The table lists the Poisson's ratio and formation energy of 14 crystals of space group R3m, calculated with SevenNet-0+D3(BJ) in SevenNet.

```
crystal       Poisson's ratio  formation energy (eV/atom)
Si6GeC7                  0.27                     -0.2229
Y2ScInN4                 0.29                     -1.4160
ScSbTeSe2                0.32                     -0.8841
GaInSeS                  0.32                     -0.5617
AlIn4P5                  0.32                     -0.2362
LuTlAsCl                 0.33                     -1.2517
AlGa2InSbAs3             0.35                     -0.2240
ScInO3                   0.35                     -2.6134
ScSb3Te3Se3              0.38                     -0.5580
Mg2Zn2CdO5               0.38                     -1.8642
KNbO3                    0.39                     -2.5376
LaScSb2O6                0.40                     -2.4152
InSb3Te4Se2              0.40                     -0.2535
Sb2As2Te5Se              0.40                     -0.1154
```

In this set of crystals, formation energy and Poisson's ratio appear to be unrelated. Although the formation energy of Si6GeC7 (-0.2229 eV/atom) is close to that of AlGa2InSbAs3 (-0.2240 eV/atom), the Poisson's ratio of Si6GeC7 is 0.27, clearly different from the 0.35 of AlGa2InSbAs3. Of the crystals listed, Sb2As2Te5Se has the highest formation energy, -0.1154 eV/atom, and ScInO3 has the lowest, -2.6134 eV/atom.